## Computed density of states near the Fermi level and outward shift of the neighbours, boron vacancies

Included here are 10 boron vacancies, each with its density of states near the Fermi level and outward shift of the neighbours. The calculations were carried out in the unnamed code at the r2SCAN level.

```
crystal   crystal structure                                                                              defect  DOS within 0.4 eV of the Fermi level (states/eV per atom)  mean outward shift of neighbours (Å)
ScNbB2               Pmn2_1                                           B vacancy (site 2 of 2), cell of 31 atoms                                                        0.5                                  0.23
AlB2AsP2                 Cm  B vacancy (next to 4 P), +3% biaxial strain in the (10-10) plane, cell of 23 atoms                                                        0.3                                  0.06
TaB               rock salt                                                         B vacancy, cell of 31 atoms                                                        0.2                                  0.06
MoB2               P6_3/mmc                                           B vacancy (site 3 of 3), cell of 47 atoms                                                        0.3                                 -0.07
Ta3B4                  Immm                                           B vacancy (3-fold site), cell of 34 atoms                                                        0.2                                  0.01
GaB6As                   C2                                          B vacancy (site 3 of 12), cell of 31 atoms                                                        0.1                                 -0.03
LaB5C                  P4mm                                           B vacancy (1-fold site), cell of 55 atoms                                                        0.2                                  0.06
NiB                    Cmcm                                                         B vacancy, cell of 23 atoms                                                        0.3                                 -0.02
CaB3C3                  R3m                                                         B vacancy, cell of 27 atoms                                                        0.2                                  0.04
LaBC                   I4mm                                                         B vacancy, cell of 23 atoms                                                        0.4                                 -0.34
```

Of the crystals listed, the B vacancy in LaBC has the smallest outward shift of the neighbours (-0.34 Å) and the B vacancy in ScNbB2 the largest (0.23 Å). Across these entries, density of states near the Fermi level does not follow outward shift of the neighbours in any obvious way.